Table of minimum direct gaps for crystals that contain lead

The table below lists the minimum direct gaps of 7 crystals that contain lead, calculated with evGW@r2SCAN in VASP 6.6.1. The crystal structures were relaxed beforehand with r2SCAN, a different method from the one used for these calculations. The mean atomic mass follows from the formula of each crystal, so it is not a calculated result.

| crystal | mean atomic mass (u) | minimum direct gap (eV) |
|---|---|---|
| PbCl2 (Pnma) | 92.70 | 5.924 |
| TaAlPb2O6 (P4/mmm) | 71.83 | 3.239 |
| HfSnPb2O6 (P4/mmm) | 80.76 | 3.000 |
| ZrSnPb2O6 (P4/mmm) | 72.03 | 2.901 |
| ZnPbSe2 (Pmn2_1) | 107.63 | 2.446 |
| Pb3Te2Se (I4/mmm) | 159.30 | 0.794 |
| Sn2PbTe3 (P-3m1) | 137.90 | 0.483 |

Of all crystals in the table, PbCl2 has the largest minimum direct gap (5.924 eV), and Sn2PbTe3 has the smallest minimum direct gap (0.483 eV). Crystals with a larger minimum direct gap tend to have a lower mean atomic mass. Not every pair fits. Take PbCl2 (minimum direct gap 5.924 eV, mean atomic mass 92.70 u) and ZrSnPb2O6 (minimum direct gap 2.901 eV, mean atomic mass 72.03 u): PbCl2 has the larger minimum direct gap, yet its mean atomic mass is higher. Whether all of these crystals can be made is not something these calculations can show. Some exist only as computed structures.